## A table of effective hole mass, formation energy and mean nearest-neighbour distance for crystals of space group Cm that contain phosphorus

For this exercise we took 11 crystals of space group Cm that contain phosphorus and calculated their effective hole mass, formation energy and mean nearest-neighbour distance with r2SCAN, using VASP. The results are in the table.

| crystal | hole mass (mₑ) | formation energy (eV/atom) | mean nearest-neighbour distance (Å) |
|---|---|---|---|
| Al5GaP4N2 | 0.632 | -0.73 | 2.094 |
| Al2AsP | 0.324 | -0.68 | 2.391 |
| Al5InAs5P | 0.264 | -0.59 | 2.450 |
| AlInP2 | 0.366 | -0.54 | 2.409 |
| Al3In2As4P | 0.401 | -0.53 | 2.455 |
| Al3In3AsP5 | 0.338 | -0.53 | 2.416 |
| Al3In3As5P | 0.236 | -0.50 | 2.478 |
| AlGa4InAs5P | 0.155 | -0.47 | 2.438 |
| AlGa2In3As2P4 | 0.193 | -0.44 | 2.450 |
| In4As3P | 0.076 | -0.38 | 2.600 |
| In6AsP5 | 0.162 | -0.37 | 2.562 |

When we sorted the crystals by mean nearest-neighbour distance, the formation energy mostly rose along with it: where the mean nearest-neighbour distance was larger, the formation energy was usually higher too. The trend breaks for Al5InAs5P and Al3In3AsP5. Although the mean nearest-neighbour distance of Al5InAs5P is larger (2.450 Å, compared with 2.416 Å for Al3In3AsP5), the formation energy of Al5InAs5P is lower (-0.59 eV/atom, compared with -0.53 eV/atom). The formation energy was highest for In6AsP5 at -0.37 eV/atom and lowest for Al5GaP4N2 at -0.73 eV/atom.